### Debye temperature, minimum optical phonon frequency and effective electron mass for a set of crystals that contain indium

Calculations with PBEsol in VASP 6.6.1 give the Debye temperature, minimum optical phonon frequency and effective electron mass of the 14 crystals that contain indium listed here.

```
crystal             elastic Debye temperature (K)  min. optical phonon at Γ (cm⁻¹)  electron mass (mₑ)
SrLiIn3P4 (P-43m)                           207.7                               57                0.05
In2CdS4 (spinel)                            256.1                               46                0.11
LiInSe2 (R-3m)                              279.5                               80                0.36
AlIn2P3 (I-4m2)                             342.7                               63                0.11
GaIn2Cu3O6 (P-3m1)                          361.3                               35                0.47
ScInN2 (Pmc2_1)                             393.2                               82                0.35
Al2Ga2InP5 (Imm2)                           420.7                               63                0.34
Lu2InN3 (P-3m1)                             449.3                               84                0.38
LiInO2 (I4_1/amd)                           464.0                              126                0.29
Lu2ScInN4 (I-4m2)                           527.5                              126                0.24
Al2GaInN4 (P-42m)                           616.8                              153                0.21
Y2Sc2InN5 (C2/m)                            635.4                               96                0.35
Al2GaInO6 (P-3m1)                           639.9                               98                0.28
YSc2InN4 (P2/m)                             658.4                              113                0.27
```

On the whole, the Debye temperature and the minimum optical phonon frequency rise together: where the Debye temperature is higher, the minimum optical phonon frequency is mostly higher too. The trend does not hold everywhere. Compared with LiInO2, Y2Sc2InN5 has a higher Debye temperature (635.4 K against 464.0 K), but its minimum optical phonon frequency is lower (96 cm⁻¹ against 126 cm⁻¹).